# A table of maximum gap near the Fermi level and maximum atomic spin moment for point defects in crystals that contain zinc

Here we collect the maximum gap near the Fermi level and maximum atomic spin moment of 9 point defects in crystals that contain zinc. Every value was calculated with PBE, using VASP.

```
crystal,crystal structure,defect,max. gap near the Fermi level (eV),max. spin moment of an atom (μB)
Zn2CdO3,P3m1,"Cd vacancy, cell of 23 atoms",0.35,0.4
MgZnGe2O6,R3,12.5% Ga,2.69,0.1
ZnAl2O4,spinel,"H interstitial, cell of 29 atoms",1.15,0.3
Mg2ZnO3,Immm,6.67% As,0.95,0.3
MgZnSe2,P-4m2,"Ga-doped, cell of 32 atoms",1.36,0.2
MgZnCdO3,Cm,"Cd vacancy (site 1 of 2), cell of 35 atoms",0.95,0.3
Zn2Al3InO8,Cm,"Li-doped, cell of 28 atoms",2.51,0.2
ZnSiN2,R3m,"N vacancy (next to 1 Si), cell of 27 atoms",1.00,0.1
MnZnF4,Cmmm,"F vacancy (next to 2 Mn and 1 Zn), cell of 23 atoms",0.85,4.6
```

On the whole, crystals with a larger maximum gap near the Fermi level have a smaller maximum atomic spin moment, though not every pair follows this. Ga-doped MgZnSe2 goes against this: its maximum gap near the Fermi level is larger than that of the N vacancy in ZnSiN2 (1.36 eV against 1.00 eV), yet its maximum atomic spin moment is larger (0.2 μB against 0.1 μB). Looking down the maximum gap near the Fermi level column, the largest value belongs to MgZnGe2O6 with 12.5% Ga (2.69 eV) and the smallest to the Cd vacancy in Zn2CdO3 (0.35 eV).